# Crystals of space group C2 that contain phosphorus: volume per atom and shear modulus

Using MACE 0.3.16 with MACE-MPA-0, we computed the volume per atom and shear modulus of 9 crystals of space group C2 that contain phosphorus. The table gives the values.

| crystal | volume per atom (Å³) | shear modulus (GPa) |
|---|---|---|
| Al5Sb2As2P | 24.973 | 32 |
| Al5Sb2AsP2 | 24.340 | 35 |
| Al5Sb2P3 | 23.791 | 37 |
| Mg2SiSnP4 | 23.108 | 27 |
| Al2Ga3InP6 | 21.785 | 41 |
| Zn3SiGe2P6 | 20.278 | 35 |
| Zn3Si2GeP6 | 19.943 | 38 |
| TaNb3P4 | 15.514 | 116 |
| Ta3NbP4 | 15.490 | 127 |

On the whole, the shear modulus tended to be lower where the volume per atom was larger. An exception to this was found in Al5Sb2AsP2 compared with Mg2SiSnP4: 24.340 Å³ against 23.108 Å³ for the volume per atom, which is larger for Al5Sb2AsP2, but 35 GPa against 27 GPa for the shear modulus, which is higher for Al5Sb2AsP2. The shear modulus was highest for Ta3NbP4 (127 GPa) and lowest for Mg2SiSnP4 (27 GPa).